Change in volume per atom and distance to the site's neighbours of boron-doped crystals

The table below lists change in volume per atom and distance to the site's neighbours for 8 boron-doped crystals. All values were calculated with PBEsol in the unnamed code.

| crystal | crystal structure | defect | change in volume (%) | mean distance to neighbours (Å) |
|---|---|---|---|---|
| TiTaC2 | R-3m | B-doped, cell of 28 atoms | 0.7 | 2.22 |
| Cu2ZnSnSe4 | I-4 | B-doped, cell of 32 atoms | -4.8 | 2.12 |
| LiNbO3 | R3c | B-doped, cell of 40 atoms | -1.4 | 2.15 |
| Si | Cmcm | B-doped, cell of 36 atoms | -2.7 | 2.05 |
| SiC | C2/m | B-doped, cell of 72 atoms | -1.2 | 1.75 |
| Zn3CoO4 | Pm | B-doped, cell of 32 atoms | -4.0 | 1.51 |
| ZrHf2C2 | R-3m | B-doped, cell of 35 atoms | 0.7 | 2.34 |
| Ti4NbAl2C3 | R3m | B-doped, cell of 40 atoms | 0.6 | 2.18 |

In this set, the distance to the site's neighbours spans 1.51 Å (B-doped Zn3CoO4) to 2.34 Å (B-doped ZrHf2C2). As a general tendency, the distance to the site's neighbours is larger in crystals whose change in volume per atom is larger. The trend does not hold for B-doped SiC and B-doped Cu2ZnSnSe4. Although B-doped SiC has the larger change in volume per atom (-1.2 % versus -4.8 %), its distance to the site's neighbours of 1.75 Å is smaller than the 2.12 Å of B-doped Cu2ZnSnSe4.